# Crystals that contain sulfur: density, bulk modulus and heat capacity at 300 K

Here are calculated values for 8 crystals that contain sulfur, covering density, bulk modulus and heat capacity at 300 K, obtained with PBEsol using Quantum ESPRESSO 7.5.

| crystal | density (g/cm³) | bulk modulus (GPa) | isobaric heat capacity at 300 K (J/(K·mol of atoms)) |
|---|---|---|---|
| NaLi3S2 (Pn-3m) | 1.708 | 37.9 | 22.76 |
| CdS (zinc blende) | 4.831 | 61.3 | 23.18 |
| YPb3S4 (Pm-3m) | 7.100 | 65.6 | 25.37 |
| Be4Te3S (P-43m) | 4.706 | 67.6 | 20.24 |
| La2TeS (P4/mmm) | 6.289 | 72.5 | 25.04 |
| YPbS2 (P4/mmm) | 6.490 | 74.9 | 24.84 |
| YS (rock salt) | 4.943 | 104.0 | 23.47 |
| Sc4SeS3 (Pm-3m) | 4.167 | 105.5 | 23.62 |

The heat capacity at 300 K is highest for YPb3S4, at 25.37 J/(K·mol of atoms), and lowest for Be4Te3S, at 20.24 J/(K·mol of atoms). On the whole, a higher density goes along with a higher heat capacity at 300 K in this set.

One pair that goes against the trend is CdS and Sc4SeS3. The density is 4.831 g/cm³ for CdS and 4.167 g/cm³ for Sc4SeS3, while the heat capacity at 300 K is 23.18 J/(K·mol of atoms) and 23.62 J/(K·mol of atoms), so the heat capacity at 300 K of CdS is lower despite its higher density. Taking only the 3 crystals that contain yttrium, the average heat capacity at 300 K is 24.56 J/(K·mol of atoms), compared with 22.97 J/(K·mol of atoms) for those that do not.